The following table gives calculated mean nearest-neighbour distance, density and band gap for 15 crystals that contain hafnium. The calculations used r2SCAN+D3(BJ) as implemented in the unnamed code. The mean atomic mass is determined by the formula and is independent of the calculations.

| crystal | mean nearest-neighbour distance (Å) | mean atomic mass (u) | density (g/cm³) | band gap (eV) |
|---|---|---|---|---|
| HfTaSe4 (P-6m2) | 2.6366 | 112.55 | 8.028 | 0.00 |
| HfSe2 (R-3m) | 2.6680 | 112.14 | 7.207 | 0.71 |
| ZrHf2WO8 (P-4m2) | 2.0661 | 63.34 | 9.816 | 0.00 |
| Hf3ReS8 (Pmm2) | 2.4812 | 81.51 | 6.526 | 0.00 |
| Zr3Hf2S10 (C2/m) | 2.5487 | 63.42 | 4.663 | 1.21 |
| Zr3Hf4TiS16 (P-3m1) | 2.5166 | 64.52 | 4.845 | 0.86 |
| HfTiS4 (C2/m) | 2.4528 | 59.10 | 4.730 | 0.55 |
| HfTaNbC3 (Imm2) | 2.2409 | 81.40 | 11.805 | 0.00 |
| HfTaTe2Se2 (Cm) | 2.6802 | 128.76 | 8.177 | 0.00 |
| Zr3HfO8 (Pmm2) | 2.0919 | 48.35 | 6.317 | 4.14 |
| ZrHf2GeO8 (R3m) | 2.1053 | 54.07 | 8.690 | 2.83 |
| ZrHf3Te5Se3 (Cm) | 2.7576 | 125.13 | 7.149 | 0.00 |
| ZrHfTiGeO8 (P2) | 1.9220 | 43.18 | 5.770 | 3.39 |
| HfSn2Se2S4 (P3m1) | 2.5915 | 78.01 | 5.446 | 0.97 |
| HfS2 (Fd-3m) | 2.5417 | 80.87 | 5.935 | 0.87 |

Among the crystals listed, ZrHf3Te5Se3 has the largest mean nearest-neighbour distance, at 2.7576 Å, and ZrHfTiGeO8 the smallest mean nearest-neighbour distance, at 1.9220 Å. The mean atomic mass and the mean nearest-neighbour distance tend to rise together in this table. One departure from the trend concerns HfTaNbC3 and Zr3Hf2S10. The mean atomic mass is 81.40 u for HfTaNbC3 and 63.42 u for Zr3Hf2S10, while the mean nearest-neighbour distance is 2.2409 Å and 2.5487 Å respectively, so the mean nearest-neighbour distance of HfTaNbC3 is smaller. Hf3ReS8 is a further exception when compared with HfSn2Se2S4. Its mean atomic mass is higher, 81.51 u versus 78.01 u, but its mean nearest-neighbour distance is smaller, 2.4812 Å versus 2.5915 Å. Although their mean atomic mass is almost equal (63.34 u for ZrHf2WO8, 64.52 u for Zr3Hf4TiS16), the two crystals differ markedly in mean nearest-neighbour distance, with 2.0661 Å and 2.5166 Å.